**Density of states near the Fermi level and maximum atomic spin moment computed for crystals that contain oxygen**

For 17 crystals that contain oxygen we calculated the density of states near the Fermi level and maximum atomic spin moment with PBE, using FLEUR MaX-R8.1, and the results are collected in the table below. Each structure was first relaxed with PBEsol, and these calculations started from the result.

| crystal | structure | DOS within 0.2 eV of the Fermi level (states/eV per atom) | max. spin moment of an atom (μB) |
|---|---|---|---|
| TiNbO4 | I-4m2 | 0.57 | 0.355 |
| Sr2NbRuO6 | I4/m | 0.33 | 0.652 |
| NiAuO2 | P6_3/mmc | 0.49 | 0.805 |
| Sr2ZrRuO6 | C2/m | 0.26 | 1.250 |
| Ba2CoHgO4 | P4/mmm | 0.37 | 1.581 |
| VAlO3 | R32 | 0.51 | 1.639 |
| CaY2CrO6 | R-3 | 0.56 | 1.780 |
| LaCrAsO | P4/nmm | 0.35 | 2.153 |
| MnCrO4 | Cmmm | 0.31 | 2.301 |
| CdCoO2 | P-4m2 | 0.41 | 2.491 |
| Ca2FeCuO4 | P4/mmm | 0.39 | 2.616 |
| BaFeO3 | cubic perovskite | 0.23 | 2.818 |
| Nd2O3 | P-3m1 | 4.38 | 2.987 |
| MnInO3 | P6_3/mmc | 0.17 | 3.241 |
| Mn2NiO3 | P-3m1 | 0.97 | 4.101 |
| MnO | rock salt | 0.50 | 4.145 |
| DyZnPO | R-3m | 3.36 | 4.810 |

Across the table, the density of states near the Fermi level ranges from 0.17 states/eV per atom for MnInO3 to 4.38 states/eV per atom for Nd2O3. The density of states near the Fermi level does not follow the maximum atomic spin moment in any evident way here.